This table collects 7 films with (010) faces that contain tellurium together with their work function and surface energy. The values come from calculations with PBEsol, run in Quantum ESPRESSO 7.5.

```
crystal         crystal structure    film  work function (eV)  surface energy (J/m²)
Ge2Sb2Te5(010)                 Cm   9.0 Å                 4.7                   0.28
CuAuTe(010)                  Cmcm   8.9 Å                 4.3                   0.30
CoTe2(010)                   Pnnm  12.4 Å                 4.8                   0.48
TaTe2(010)                   C2/m   5.4 Å                 5.1                   0.65
PdPtTe4(010)                 C2/m   6.1 Å                 4.9                   0.76
Nb2Te3(010)                  C2/m   7.3 Å                 4.6                   0.88
Ni3Te2(010)                P2_1/m   3.7 Å                 4.7                   0.94
```

The work function does not follow the surface energy in any clear way for these crystals. Of all the crystals in the table, TaTe2(010) has the largest work function, 5.1 eV, and CuAuTe(010) has the smallest, 4.3 eV.